# Comparison of maximum atomic spin moment, volume per atom and formation energy across crystals of three elements

For 13 crystals of three elements, the maximum atomic spin moment, volume per atom and formation energy were calculated with PBE+U, using VASP, and the results are collected in the following table. No calculation is needed for the mean atomic mass, which is determined by the formula of each crystal.

| crystal | structure | mean atomic mass (u) | max. spin moment of an atom (μB) | volume per atom (Å³) | formation energy (eV/atom) |
|---|---|---|---|---|---|
| Li4VF8 | P2 | 17.7 | 1.0 | 11.90 | -3.13 |
| Li2CoF5 | C2/c | 21.0 | 3.3 | 10.69 | -2.73 |
| NbCoF7 | P2_1/m | 31.6 | 2.8 | 14.96 | -2.98 |
| CrRuO4 | Pc | 36.2 | 2.9 | 10.56 | -1.78 |
| Ca3GdAl8 | R3m | 41.1 | 7.0 | 21.21 | -0.37 |
| HfCr2O5 | C2/c | 45.3 | 3.0 | 11.43 | -2.90 |
| Eu3CrB7 | Cmcm | 53.0 | 6.7 | 12.73 | -0.07 |
| Fe2HgO4 | I4_1/amd | 53.8 | 4.3 | 12.62 | -1.37 |
| EuRuC2 | Cmcm | 69.3 | 6.7 | 15.42 | 0.05 |
| Eu5Co2C6 | R-3m | 73.1 | 6.9 | 17.57 | 0.57 |
| Gd3NiGe2 | Pnma | 112.6 | 7.0 | 23.25 | -0.76 |
| EuCr4Tl8 | I4/mmm | 153.5 | 6.8 | 24.91 | 0.34 |
| Eu2CoAu8 | P4/mmm | 176.2 | 6.7 | 22.53 | -0.22 |

If the crystals are compared pairwise, the one with the larger maximum atomic spin moment mostly also has the higher formation energy. The trend does not hold for Gd3NiGe2 and EuRuC2: although Gd3NiGe2 has the larger maximum atomic spin moment of the two (7.0 μB against 6.7 μB), its formation energy of -0.76 eV/atom is lower than the 0.05 eV/atom of EuRuC2. The table may be divided into the 3 crystals that contain fluorine and the others. The mean maximum atomic spin moment is 2.4 μB in the first group and 5.8 μB in the second.